### Table of computed volume per atom and minimum optical phonon frequency for crystals that contain lithium

For 17 crystals that contain lithium, the table reports the volume per atom and minimum optical phonon frequency. All entries come from SevenNet-l3i5 calculations that we run in SevenNet.

```
crystal              volume per atom (Å³)  min. optical phonon at Γ (cm⁻¹)
Li2TaPO6 (P4/m)                      9.71                          -543.31
LiNiClO6 (P312)                     10.37                          -311.20
LiZrHfBiO6 (I-4)                    13.50                          -261.63
LiScZrHfO6 (I-4)                    12.65                          -237.25
Li2NbVS6 (R-3)                      17.84                          -167.88
LiSi (Fd-3m)                        15.17                          -141.77
LiCu2F4 (spinel)                    11.79                          -131.90
LiPtGe2 (Pnnm)                      16.28                           -80.14
LiScCu2O4 (P4/mmm)                  10.39                           -76.90
Li3InS2 (Cmme)                      26.05                           -68.21
Li5Br4Cl (I4/mmm)                   20.31                           -44.11
NaLiY2Se4 (Cm)                      24.70                            63.89
Li4ZrS3O (Cmc2_1)                   17.96                            71.37
LiGa2Pt (Heusler)                   14.74                           105.75
Li2NbSbO6 (R-3)                     10.95                           125.26
KLi2AsO4 (I-42m)                    13.13                           146.91
Li2O (antifluorite)                  8.39                           369.32
```

The volume per atom and the minimum optical phonon frequency show no clear relation in this table. With 369.32 cm⁻¹, Li2O reaches the highest minimum optical phonon frequency of the set. Li2TaPO6 marks the other end with -543.31 cm⁻¹. In this table, a negative frequency denotes an imaginary mode, and an imaginary mode shows that the structure is not stable in this form.